## Results for crystals with the spinel structure that contain oxygen: effective electron mass, density and lattice parameter a

The table lists the effective electron mass, density and lattice parameter a of 6 crystals with the spinel structure that contain oxygen, calculated with PBEsol in GPAW. The mean atomic mass comes from the formula, not from the calculations.

| crystal | mean atomic mass (u) | electron mass (mₑ) | density (g/cm³) | a (Å) |
|---|---|---|---|---|
| MgSc2O4 | 25.5 | 0.866 | 3.6 | 8.724 |
| MgCr2O4 | 27.5 | 0.997 | 4.4 | 8.340 |
| GeNi2O4 | 36.3 | 0.735 | 6.1 | 8.219 |
| MgAl2O4 | 20.3 | 0.370 | 3.5 | 8.129 |
| ZnAl2O4 | 26.2 | 0.341 | 4.6 | 8.112 |
| Mg2SiO4 | 20.1 | 0.383 | 3.5 | 8.098 |

At the extremes of effective electron mass stand MgCr2O4 with 0.997 mₑ and ZnAl2O4 with 0.341 mₑ. On the whole, the effective electron mass rises with the lattice parameter a, though not in every case. A counterexample is MgSc2O4, whose lattice parameter a of 8.724 Å is larger than the 8.340 Å of MgCr2O4, while its effective electron mass, 0.866 mₑ, is smaller than the 0.997 mₑ found for MgCr2O4.